The table below lists the minimum direct gaps of 13 crystals of space group P4/mmm, as calculated with rSCAN in GPAW. These calculations start from structures relaxed with a different method, r2SCAN. The mean atomic mass in the table is not a calculated result but follows from the chemical formula.

```
crystal    mean atomic mass (u)  minimum direct gap (eV)
Pb2TeS                    143.5                    0.238
Pb2TeSe                   155.2                    0.356
SnPb3Te4                  156.3                    0.558
In2ICl                     98.0                    0.995
HfSnO4                     60.2                    1.549
ZrTiSn2O6                  47.3                    1.931
Tl2ICl                    142.8                    2.004
CsPbBr2Cl                 107.1                    2.005
ZrTiPb2O6                  64.9                    2.686
NaTi2BiO6                  42.4                    2.736
ScAl2BiO6                  40.4                    2.798
LuAl2BiO6                  53.4                    3.672
Ba2ZrHfO6                  64.0                    3.939
```

The minimum direct gaps range from 0.238 eV for Pb2TeS to 3.939 eV for Ba2ZrHfO6. In general, the minimum direct gap is smaller where the mean atomic mass is higher. A counterexample is CsPbBr2Cl, whose mean atomic mass (107.1 u) is higher than that of HfSnO4 (60.2 u) but whose minimum direct gap (2.005 eV) is larger than the value for HfSnO4 (1.549 eV). Similarly, the results for ZrTiPb2O6 and ZrTiSn2O6 do not fit the tendency. With 64.9 u and 47.3 u, respectively, the mean atomic mass is higher for ZrTiPb2O6, but the minimum direct gap of ZrTiPb2O6, 2.686 eV, is larger than that of ZrTiSn2O6, 1.931 eV. Pb2TeS and Tl2ICl have nearly the same mean atomic mass (143.5 u and 142.8 u) but clearly different minimum direct gaps (0.238 eV and 2.004 eV). A mean minimum direct gap of 0.384 eV is obtained for the 3 crystals that contain tellurium, compared with 2.432 eV for the others.